# Cobalt-doped crystals: gap between filled and empty levels and maximum atomic spin moment

For 6 cobalt-doped crystals, the table gives the gap between filled and empty levels and maximum atomic spin moment as calculated with HSE06 in VASP 6.6.1. The structures were relaxed beforehand with PBEsol, a different method.

\begin{tabular}{lrrrr}
\hline
crystal & crystal structure & defect & gap between filled and empty levels (eV) & max. spin moment of an atom (μB) \\
\hline
MgNi4O8 & R-3m & Co-doped, cell of 26 atoms & 0.00 & 1.71 \\
Mg2C & antifluorite & Co-doped, cell of 48 atoms & 1.23 & 2.44 \\
LiNbO3 & C2/m & Co-doped, cell of 30 atoms & 1.31 & 2.22 \\
CsCuO & Cmcm & Co-doped, cell of 36 atoms & 2.08 & 1.92 \\
BaNiO3 & P6\_3mc & Co-doped, cell of 30 atoms & 2.50 & 0.97 \\
CaF2 & fluorite & Co-doped, cell of 24 atoms & 6.19 & 2.81 \\
\hline
\end{tabular}

No clear trend connects gap between filled and empty levels with maximum atomic spin moment in this table. The maximum atomic spin moment ranges from 0.97 μB for Co-doped BaNiO3 to 2.81 μB for Co-doped CaF2.